Calculated values of gap between filled and empty levels and distance to the site's neighbours are reported here for 10 platinum-doped crystals. They were obtained with the unnamed code at the PBEsol level.

```
crystal     crystal structure                      defect  gap between filled and empty levels (eV)  mean distance to neighbours (Å)
GaSb              zinc blende  Pt-doped, cell of 32 atoms                                     0.000                           2.5546
PbSe                rock salt  Pt-doped, cell of 32 atoms                                     0.000                           2.6595
Cu2ZnSnSe4              I-42m  Pt-doped, cell of 32 atoms                                     0.000                           2.4266
CuPN2                   I-42d  Pt-doped, cell of 32 atoms                                     0.054                           2.1568
SiO2                 P4_12_12  Pt-doped, cell of 24 atoms                                     0.106                           1.9034
Hf3N4                   I-43d  Pt-doped, cell of 28 atoms                                     0.266                           2.3220
Si3N4                    P31c  Pt-doped, cell of 28 atoms                                     0.529                           1.9931
MgO                 rock salt  Pt-doped, cell of 54 atoms                                     0.833                           2.2368
SrTiO3                 I4/mcm  Pt-doped, cell of 40 atoms                                     1.752                           1.9828
PbTiO3                   P4mm  Pt-doped, cell of 30 atoms                                     2.034                           1.9858
```

The distance to the site's neighbours and the gap between filled and empty levels are inversely correlated in this set: a larger distance to the site's neighbours is mostly accompanied by a smaller gap between filled and empty levels. The trend does not hold for Pt-doped MgO and Pt-doped SiO2. The distance to the site's neighbours is larger for Pt-doped MgO (2.2368 Å) than for Pt-doped SiO2 (1.9034 Å), but the gap between filled and empty levels of Pt-doped MgO, 0.833 eV, is larger than the 0.106 eV of Pt-doped SiO2. Taking the 4 entries that contain oxygen separately, we obtain a mean distance to the site's neighbours of 2.0272 Å, against 2.3521 Å for the rest of the table. Although the distance to the site's neighbours is nearly identical for Pt-doped Si3N4 (1.9931 Å) and Pt-doped PbTiO3 (1.9858 Å), their gaps between filled and empty levels differ markedly, at 0.529 eV and 2.034 eV.